# Films with (010) faces that contain germanium compared by band gap, electron affinity and ionisation energy

For 8 films with (010) faces that contain germanium, the band gap, electron affinity and ionisation energy were computed at the PBEsol level with VASP. The table gives the results.

```
crystal,crystal structure,film,band gap (eV),electron affinity (eV),ionisation energy (eV)
TiGeO4(010),Cmmm,9.6 Å,0.74,6.74,7.5
Pt2GeCO2(010),Pc,10.8 Å,0.51,5.73,6.2
CdGeN2(010),–,"14 Å, Cd at the surface",1.03,4.84,5.9
Ge5Te3S2(010),Cm,8.0 Å,0.70,4.10,4.8
Ge2TeS(010),Cm,9.9 Å,0.54,4.16,4.7
SiGe(010),Imm2,"5.9 Å, H-capped",1.32,3.34,4.7
ScGe2SbTe5(010),Cm,5.9 Å,0.97,3.68,4.7
Si2Ge(010),C2/m,"7.8 Å, H-capped",1.08,3.54,4.6
```

The ionisation energy is highest for TiGeO4(010) at 7.5 eV and lowest for Si2Ge(010) at 4.6 eV. The table shows a tendency for the electron affinity to rise along with the ionisation energy.

Ge5Te3S2(010) and Ge2TeS(010) go against this tendency. Ge5Te3S2(010) has the higher ionisation energy (4.8 eV against 4.7 eV), yet its electron affinity, 4.10 eV, is smaller than that of Ge2TeS(010), 4.16 eV. Among the 3 crystals that contain tellurium, the ionisation energy averages 4.7 eV. Outside this group the average is 5.8 eV.